**Table of shear modulus, density, Poisson's ratio and elastic constant C12 for crystals that contain tin**

Using the unnamed code, the shear modulus, density, Poisson's ratio and elastic constant C12 of 9 crystals that contain tin were calculated with PBEsol. The results are tabulated below.

```
crystal     structure  shear modulus (GPa)  density (g/cm³)  Poisson's ratio  C12 (GPa)
Fe2IrSn         F-43m                   40           12.429             0.41        195
CuPdSn         I4/mmm                   38            9.793             0.37        126
Nb4Sn3         I4/mmm                   76            9.008             0.28        116
Pt2Sn3       P6_3/mmc                   33           11.607             0.37        109
CoAuSn         I4/mmm                   31           12.395             0.40        103
Zr6AlSnC2       Fm-3m                   56            6.534             0.33         96
Si3Ge2SnC2       P3m1                   62            4.601             0.25         67
Ge2SnS3         P-3m1                   45            4.860             0.23         28
RbSn2AsBr2      P-6m2                   13            4.959             0.32         24
```

In general, the density is higher where the elastic constant C12 is higher. An exception is seen for CuPdSn and CoAuSn: CuPdSn has the higher elastic constant C12 of the two (126 GPa against 103 GPa), yet its density is lower (9.793 g/cm³ against 12.395 g/cm³). A further exception is given by Si3Ge2SnC2 and RbSn2AsBr2: the elastic constant C12 of Si3Ge2SnC2 is higher (67 GPa against 24 GPa), yet its density is lower (4.601 g/cm³ against 4.959 g/cm³). The elastic constant C12 ranges from 24 GPa for RbSn2AsBr2 to 195 GPa for Fe2IrSn.